Volume per atom and density calculated for crystals of space group P3m1

Tblite calculations at the GFN1-xTB level were carried out for 13 crystals of space group P3m1, and the resulting volume per atom and density are tabulated below. No calculation is required for the mean atomic mass, which is determined by the formula.

\begin{tabular}{lrrr}
\hline
crystal & volume per atom (Å³) & density (g/cm³) & mean atomic mass (u) \\
\hline
W4Se7S & 18.6 & 9.83 & 110.02 \\
WSeS & 17.9 & 9.14 & 98.29 \\
TaWMo2Se8 & 19.3 & 8.50 & 99.04 \\
Si3PbC4 & 12.6 & 5.59 & 42.44 \\
Ga2InBN4 & 12.0 & 5.56 & 40.14 \\
Ge5C7 & 11.6 & 5.32 & 37.27 \\
Ge13Sn3 & 25.7 & 5.25 & 81.27 \\
Ga4SbAs3 & 25.3 & 5.13 & 78.18 \\
Al5GaAs6 & 22.0 & 4.11 & 54.51 \\
Si7SnC4 & 14.2 & 3.55 & 30.28 \\
Si7GeC8 & 11.4 & 3.32 & 22.83 \\
Al6As3P2N & 20.0 & 3.20 & 38.55 \\
Al3InP4 & 22.7 & 2.92 & 39.96 \\
\hline
\end{tabular}

Among the crystals listed, W4Se7S has the highest density, at 9.83 g/cm³, and Al3InP4 the lowest, at 2.92 g/cm³. Crystals with a higher density tend to have a higher mean atomic mass as well. An exception is formed by Si3PbC4 and Ge13Sn3: the density of Si3PbC4 (5.59 g/cm³) is higher than that of Ge13Sn3 (5.25 g/cm³), yet its mean atomic mass (42.44 u) is lower than that of Ge13Sn3 (81.27 u). Ge13Sn3 is the less dense of the two, although its atoms are heavier. This is explained by the room they take up: the volume per atom is 25.7 Å³ for Ge13Sn3 against 12.6 Å³ for Si3PbC4. Since density is the mean atomic mass divided by the volume per atom, the larger volume outweighs the heavier atoms. When the 3 crystals that contain selenium are taken separately, their mean density is 9.16 g/cm³, against 4.39 g/cm³ for all others. Although Ge5C7 and Ge13Sn3 have almost equal densities, 5.32 g/cm³ and 5.25 g/cm³, their mean atomic masses are clearly different, at 37.27 u and 81.27 u.